### Volume per atom and density for crystals that contain tantalum

Below are volume per atom and density for 12 crystals that contain tantalum. The values were computed with PBE, using CP2K 2026.2. Mean atomic mass: from the formula, not from the calculations.

| crystal | mean atomic mass (u) | volume per atom (Å³) | density (g/cm³) |
|---|---|---|---|
| ScTaO4 (I-4m2) | 48 | 13.3 | 6.0 |
| Ca2TaBiO6 (P4/mmm) | 57 | 15.3 | 6.1 |
| Zr2TaVSi4 (Pmm2) | 66 | 16.5 | 6.6 |
| Sr2TaRuO6 (C2/m) | 55 | 12.9 | 7.1 |
| Ba2TaBiO6 (P4/mmm) | 76 | 16.5 | 7.7 |
| TaNbAg2O6 (R-3) | 59 | 12.4 | 7.9 |
| SrTa2SnO6 (P4/mmm) | 66 | 13.3 | 8.3 |
| Ta2Nb2AsP3 (Cm) | 89 | 16.4 | 9.1 |
| TaNbV2N4 (Pmm2) | 54 | 9.9 | 9.1 |
| Ti2TaPd3Ge3 (Amm2) | 90 | 16.0 | 9.4 |
| TaPdGe (P4/nmm) | 120 | 17.3 | 11.5 |
| ZrTaZnPt (P4mm) | 133 | 17.6 | 12.5 |

The table shows a tendency toward a higher density in crystals with a higher mean atomic mass. Against the tendency: mean atomic mass 66 u for Zr2TaVSi4 and 54 u for TaNbV2N4, density 6.6 g/cm³ and 9.1 g/cm³. The density of Zr2TaVSi4 is thus lower despite its higher mean atomic mass.

Larger volume per atom makes Zr2TaVSi4 less dense than TaNbV2N4: 16.5 Å³ against 9.9 Å³. This outweighs the heavier atoms of Zr2TaVSi4, since density is mean atomic mass over volume per atom. The 6 crystals that contain oxygen have a mean density of 7.2 g/cm³, the others one of 9.7 g/cm³. Calculations of this kind do not determine which crystals can be made. Some of those listed exist only on paper.